Results for crystals that contain strontium: formation energy and minimum direct gap

The table lists the formation energy and minimum direct gap of 9 crystals that contain strontium, calculated with PBEsol in GPAW.

| crystal | formation energy (eV/atom) | minimum direct gap (eV) |
|---|---|---|
| SrCdSbF (P4/nmm) | -1.77 | 0.7 |
| SrLi4CS (P-6m2) | -0.14 | 0.9 |
| SrMgSe2 (P4/mmm) | -1.52 | 0.9 |
| NaSrP (P-62m) | -0.82 | 1.3 |
| SrCuBiS3 (Cmcm) | -0.96 | 1.6 |
| SrZrTiPbO6 (Pmm2) | -2.87 | 2.8 |
| SrCaHfTiO6 (I-4) | -3.29 | 2.9 |
| SrGeH2O4 (I-42d) | -1.92 | 4.3 |
| SrCa2F6 (I4/mmm) | -3.93 | 7.1 |

Sorting by formation energy roughly reverses the order by minimum direct gap: a higher formation energy mostly goes with a smaller minimum direct gap. Compare NaSrP and SrCdSbF: the formation energy of NaSrP is higher (-0.82 eV/atom against -1.77 eV/atom), while its minimum direct gap of 1.3 eV is larger than the 0.7 eV of SrCdSbF. Across the table the formation energy ranges from -3.93 eV/atom for SrCa2F6 to -0.14 eV/atom for SrLi4CS.